Surface energy and mean nearest-neighbour distance for a set of films with (100) faces that contain palladium

We report here the surface energy and mean nearest-neighbour distance of 8 films with (100) faces that contain palladium, each calculated with PBEsol in the unnamed plane-wave code.

<table>
<tr><th>crystal</th><th>crystal structure</th><th>film</th><th>surface energy (J/m²)</th><th>mean nearest-neighbour distance (Å)</th></tr>
<tr><td>Co3Pd2PtO6(100)</td><td>C2/m</td><td>9.8 Å</td><td>1.8</td><td>1.90</td></tr>
<tr><td>NiPdSi2(100)</td><td>Pmn2_1</td><td>8.5 Å</td><td>1.8</td><td>2.29</td></tr>
<tr><td>PdRuGe2(100)</td><td>P2_1</td><td>14.5 Å</td><td>1.1</td><td>2.50</td></tr>
<tr><td>ScZnPd(100)</td><td>Cmcm</td><td>8.5 Å</td><td>1.6</td><td>2.63</td></tr>
<tr><td>TaPd8(100)</td><td>I4/mmm</td><td>4.1 Å</td><td>2.1</td><td>2.64</td></tr>
<tr><td>MgPd2Pt5(100)</td><td>I4/mmm</td><td>3.9 Å</td><td>2.1</td><td>2.65</td></tr>
<tr><td>Ta8Pd(100)</td><td>I4/mmm</td><td>4.8 Å</td><td>3.2</td><td>2.70</td></tr>
<tr><td>Hf2Pd(100)</td><td>I4/mmm</td><td>6.5 Å</td><td>2.2</td><td>2.72</td></tr>
</table>

A larger mean nearest-neighbour distance is, for most entries, accompanied by a higher surface energy. For PdRuGe2(100) and Co3Pd2PtO6(100), the trend does not hold: the mean nearest-neighbour distance is 2.50 Å for PdRuGe2(100) and 1.90 Å for Co3Pd2PtO6(100), whereas the surface energy is 1.1 J/m² and 1.8 J/m², respectively, so the surface energy of PdRuGe2(100) is lower. For Ta8Pd(100) and Hf2Pd(100), the mean nearest-neighbour distance is nearly identical (2.70 Å, 2.72 Å), while the surface energy differs clearly (3.2 J/m², 2.2 J/m²).